In the table, 8 point defects in crystals that contain scandium are listed together with their gap between filled and empty levels and defect formation energy, obtained from PBEsol calculations performed in VASP.

| crystal | crystal structure | defect | gap between filled and empty levels (eV) | defect formation energy (eV) |
|---|---|---|---|---|
| ScAl2In3N6 | Cm | Al-on-In antisite (site 3 of 3), cell of 36 atoms | 1.3 | -2.510 |
| Sc2Ni2BiSb | R3m | Sb-on-Sc antisite (10-fold site), cell of 24 atoms | 0.2 | 2.988 |
| Y2ScAlO6 | P-6m2 | Li interstitial, cell of 31 atoms | 0.0 | 1.212 |
| Sc2GaInO6 | R3 | Sc vacancy (site 1 of 2), cell of 39 atoms | 0.1 | 13.514 |
| ScInN2 | P3m1 | In interstitial, cell of 37 atoms | 0.0 | 5.431 |
| Sc2TiSiO7 | Cm | Cu interstitial, cell of 34 atoms | 0.0 | 3.268 |
| YSc2In2N5 | C2/m | Sc-on-In antisite, cell of 30 atoms | 1.3 | -4.325 |
| ScAlN2 | P3m1 | Sc-on-Al antisite, cell of 36 atoms | 3.2 | -1.008 |

For the subset of 4 crystals that contain nitrogen, the average gap between filled and empty levels amounts to 1.5 eV, whereas the other crystals average 0.1 eV. In general, the defect formation energy is lower where the gap between filled and empty levels is larger. Compare the Sc vacancy in Sc2GaInO6 and the Li interstitial in Y2ScAlO6: the gap between filled and empty levels is larger for the Sc vacancy in Sc2GaInO6 (0.1 eV against 0.0 eV), whereas the defect formation energy of the Sc vacancy in Sc2GaInO6 is higher (13.514 eV against 1.212 eV). This does not follow the tendency.